Estimated Vickers hardness, elastic constant C33 and maximum zone-centre phonon frequency without LO shift of crystals that contain gallium, calculated values

Here are the estimated Vickers hardness, elastic constant C33 and maximum zone-centre phonon frequency without LO shift of 12 crystals that contain gallium. None of these values is taken from experiment: each comes from my own LDA calculation in CP2K 2026.2.

```
crystal	estimated Vickers hardness (GPa)	C33 (GPa)	max. phonon at Γ, no LO shift (cm⁻¹)
GaInN2 (P3m1)	11.3	327.8	663.09
GaBP2 (R3m)	12.6	293.9	736.84
Al2GaP3 (P3m1)	7.8	177.7	450.93
GaAlAs2 (P3m1)	6.5	159.1	362.81
GaAlAs2 (R3m)	6.7	151.0	366.32
Al3GaSbAs3 (R3m)	6.0	138.2	378.61
GaIn2SbP2 (P3m1)	5.1	125.8	351.79
GaIn2As2P (I-4m2)	5.2	99.6	322.21
Ga2SbAs (P-4m2)	5.8	99.2	245.47
AlGaIn2Sb4 (R3m)	3.9	96.8	317.42
GaIn2Sb2P (I-4m2)	4.4	83.6	295.12
GaIn2Sb3 (I-4m2)	3.7	72.4	206.39
```

In most cases, the crystal with the higher maximum zone-centre phonon frequency without LO shift also has the higher elastic constant C33. One counterexample is Al3GaSbAs3 compared with GaAlAs2 (P3m1). Its maximum zone-centre phonon frequency without LO shift is higher (378.61 cm⁻¹ versus 362.81 cm⁻¹), while its elastic constant C33 is lower (138.2 GPa versus 159.1 GPa). In this table GaBP2 has the highest maximum zone-centre phonon frequency without LO shift, 736.84 cm⁻¹, and GaIn2Sb3 the lowest, 206.39 cm⁻¹.